Fermi velocities of crystals of four elements

Calculations with PBEsol, performed in PySCF, provide the Fermi velocities of the 8 crystals of four elements gathered in the following table. Before these calculations, the crystal structures had been relaxed with PBE. Note that the mean atomic mass is determined by the composition, not by the calculations.

```
crystal   structure  mean atomic mass (u)  mean Fermi velocity (×10⁵ m/s)
GdCdHgPt      F-43m                166.33                           7.027
ZnHgBiBr       P3m1                138.71                           3.509
TaAlCoRu       P4mm                 91.98                           2.896
NbVCN          P3m1                 42.47                           3.555
ZnCrAlFe       P4mm                 50.05                           2.634
ZnHgBiCl       P3m1                127.60                           4.259
GaInSbP        P3m1                 84.32                           3.410
GdAgHgPt      F-43m                165.20                           7.082
```

In most cases, a crystal with a higher Fermi velocity than another also has a higher mean atomic mass. An example of an exception is provided by NbVCN and TaAlCoRu. The Fermi velocity is higher for NbVCN (3.555 ×10⁵ m/s) than for TaAlCoRu (2.896 ×10⁵ m/s), but the mean atomic mass is lower for NbVCN, at 42.47 u against 91.98 u.